### Films with (10-10) faces: surface energy, density of states near the Fermi level and work function

This page collects calculated surface energy, density of states near the Fermi level and work function for 12 films with (10-10) faces. The calculations used r2SCAN as implemented in VASP.

| crystal | crystal structure | film | surface energy (J/m²) | DOS within 0.2 eV of the Fermi level (states/eV per atom) | work function (eV) |
|---|---|---|---|---|---|
| Zr2TaC3(10-10) | P-3m1 | 5.6 Å | 3.4 | 0.32 | 3.5 |
| TaN(10-10) | P-62m | 7.5 Å | 2.9 | 0.35 | 4.5 |
| ZrOs2(10-10) | P6_3/mmc | 4.5 Å | 2.8 | 1.12 | 3.9 |
| HfAlNi(10-10) | P-62m | 11.8 Å | 2.4 | 0.52 | 4.0 |
| ZrVN2(10-10) | R-3m | 3.6 Å | 2.1 | 0.45 | 3.7 |
| Co2PdSi6(10-10) | P-3m1 | 13.1 Å | 1.7 | 0.32 | 5.0 |
| ThRh2(10-10) | P6_3/mmc | 16.2 Å | 1.6 | 0.55 | 3.3 |
| ThGaRh(10-10) | P-62m | 12.3 Å | 1.5 | 0.65 | 2.9 |
| ThAlRh(10-10) | P-62m | 6.1 Å | 1.5 | 0.60 | 2.8 |
| Zn2Al7(10-10) | P-31m | 8.5 Å | 0.9 | 0.30 | 3.9 |
| CoS(10-10) | NiAs type | 8.6 Å | 0.7 | 0.83 | 5.3 |
| PdTe(10-10) | NiAs type | 10.8 Å | 0.5 | 0.46 | 4.9 |

Across the table the density of states near the Fermi level ranges from 0.30 states/eV per atom for Zn2Al7(10-10) to 1.12 states/eV per atom for ZrOs2(10-10). We see no clear link between the surface energy and the density of states near the Fermi level among these crystals.